## Calculated volume per atom and density of crystals of space group Im-3m that contain tin

For 14 crystals of space group Im-3m that contain tin, we calculated the volume per atom and density with PBE, using VASP, and the results are collected in the table below. With PBE, calculated volumes are usually a little larger than measured ones, so the densities come out slightly low.

```json
[
  {"crystal": "K4Sn", "volume per atom (Å³)": 60.8, "density (g/cm³)": 1.502},
  {"crystal": "Sn4Se", "volume per atom (Å³)": 31.6, "density (g/cm³)": 5.822},
  {"crystal": "Sn4As", "volume per atom (Å³)": 30.9, "density (g/cm³)": 5.899},
  {"crystal": "Sn4S", "volume per atom (Å³)": 29.4, "density (g/cm³)": 5.736},
  {"crystal": "AlSn4", "volume per atom (Å³)": 28.8, "density (g/cm³)": 5.789},
  {"crystal": "SnSe4", "volume per atom (Å³)": 27.5, "density (g/cm³)": 5.250},
  {"crystal": "Sn4F", "volume per atom (Å³)": 25.9, "density (g/cm³)": 6.335},
  {"crystal": "Si4Sn", "volume per atom (Å³)": 23.2, "density (g/cm³)": 3.306},
  {"crystal": "Sn3C", "volume per atom (Å³)": 22.9, "density (g/cm³)": 6.674},
  {"crystal": "Li6Sn", "volume per atom (Å³)": 22.2, "density (g/cm³)": 1.715},
  {"crystal": "Hf3SnS4", "volume per atom (Å³)": 17.5, "density (g/cm³)": 9.280},
  {"crystal": "SnC4", "volume per atom (Å³)": 13.3, "density (g/cm³)": 4.158},
  {"crystal": "SnF3", "volume per atom (Å³)": 12.6, "density (g/cm³)": 5.775},
  {"crystal": "SnO3", "volume per atom (Å³)": 10.8, "density (g/cm³)": 6.378}
]
```

The density does not follow the volume per atom in any evident way across this set. Since density is the mean atomic mass divided by the volume per atom, it can be computed directly from these two values. With u and Å³ as units, a factor of 1.6605 converts the result to g/cm³. Among these crystals, K4Sn has the largest volume per atom at 60.8 Å³, while SnO3 has the smallest at 10.8 Å³. Si4Sn and Sn3C have nearly the same volume per atom (23.2 Å³ and 22.9 Å³), but their density differs clearly, at 3.306 g/cm³ and 6.674 g/cm³.